## Crystals that contain chlorine: density, volume per atom and band gap

13 crystals that contain chlorine. Columns: density, volume per atom and band gap. Values calculated with PBEsol+D3(BJ), run in SIESTA.

| crystal | structure | density (g/cm³) | volume per atom (Å³) | band gap (eV) |
|---|---|---|---|---|
| KClO3 | P2_1/m | 2.5 | 16.0 | 5.0 |
| AgCl | rock salt | 6.0 | 19.7 | 0.9 |
| NaCl | rock salt | 2.3 | 20.9 | 5.3 |
| Zn6P3BrCl2 | P31m | 4.1 | 21.6 | 0.0 |
| ZnCdCl4 | C2/m | 4.1 | 21.8 | 3.8 |
| Na2BrCl | P4/mmm | 2.9 | 22.9 | 4.8 |
| Na4Br3Cl | Pm-3m | 3.2 | 23.8 | 4.6 |
| Zn2BrCl3 | P-6m2 | 3.6 | 24.6 | 0.7 |
| Cd3Cl4F2 | I4/mmm | 3.6 | 26.3 | 2.5 |
| Cd3Br2Cl2F2 | Fmmm | 4.1 | 27.5 | 2.3 |
| Ca2BrCl3 | P-6m2 | 2.2 | 33.3 | 4.2 |
| CsRbTl2BrCl5 | Imm2 | 4.4 | 33.4 | 0.3 |
| CsPbCl3 | cubic perovskite | 4.3 | 34.7 | 1.7 |

The highest density belongs to AgCl (6.0 g/cm³) and the lowest to Ca2BrCl3 (2.2 g/cm³). In most rows a higher density goes with a smaller band gap. Exception: AgCl has the higher density (6.0 g/cm³ vs 4.1 g/cm³ for Zn6P3BrCl2), but its band gap is larger (0.9 eV vs 0.0 eV). 3 crystals contain sodium. Their mean density is 2.8 g/cm³, against 3.9 g/cm³ for the rest.

PBEsol+D3(BJ) usually gives band gaps below the measured values.